## Young's modulus and elastic constant C12 of crystals that contain niobium

The table lists the Young's modulus and elastic constant C12 of 8 crystals that contain niobium, all calculated with PET-OMAD-S in UPET.

| crystal | Young's modulus (GPa) | C12 (GPa) |
|---|---|---|
| Zr2HfNb2N5 (R3m) | 354.8 | 142.8 |
| NbAlIr2 (P4/mmm) | 301.1 | 121.9 |
| Li2TaNbO6 (P4/m) | 240.8 | 112.1 |
| Nb5Sn3 (I4/mcm) | 206.1 | 119.2 |
| Nb2Ge3C5 (R3m) | 206.0 | 101.3 |
| TaNb2WP4 (R3m) | 152.3 | 176.6 |
| Nb3Au (Pm-3n) | 150.0 | 114.0 |
| Ti2NbAl10W3 (P4mm) | 147.7 | 157.6 |

Knowing the Young's modulus here tells you little about the elastic constant C12.